The table below lists the transverse speed of sound, longitudinal speed of sound, volume per atom and Poisson's ratio of 8 crystals that contain cobalt, calculated with PET-OMat-S in UPET 0.3.1.

| crystal | transverse speed of sound (km/s) | longitudinal speed of sound (km/s) | volume per atom (Å³) | Poisson's ratio |
|---|---|---|---|---|
| Fe7Co5Ni2 (P2/m) | 2.42 | 5.3 | 11.464 | 0.3663 |
| ZnCo (P6/mmm) | 2.66 | 5.0 | 14.525 | 0.2973 |
| Nb2CoCu (Pm) | 2.68 | 5.5 | 14.667 | 0.3442 |
| FeCo3Ni3Pt (P4mm) | 2.80 | 5.3 | 11.568 | 0.3031 |
| Ti2CoSi (F-43m) | 2.85 | 6.2 | 13.624 | 0.3661 |
| CoCuRu2 (Pmm2) | 2.99 | 5.6 | 12.701 | 0.2969 |
| Co9RhIr2 (P-62m) | 3.03 | 5.4 | 11.992 | 0.2701 |
| Co2Ni2Pd (R-3m) | 3.05 | 5.6 | 11.886 | 0.2849 |

A higher transverse speed of sound generally goes together with a lower Poisson's ratio in this table. Ti2CoSi and ZnCo run against this tendency. Ti2CoSi has the higher transverse speed of sound of the two (2.85 km/s against 2.66 km/s), yet its Poisson's ratio is higher (0.3661 against 0.2973). Of the crystals in the table, Fe7Co5Ni2 has the highest Poisson's ratio (0.3663) and Co9RhIr2 the lowest (0.2701).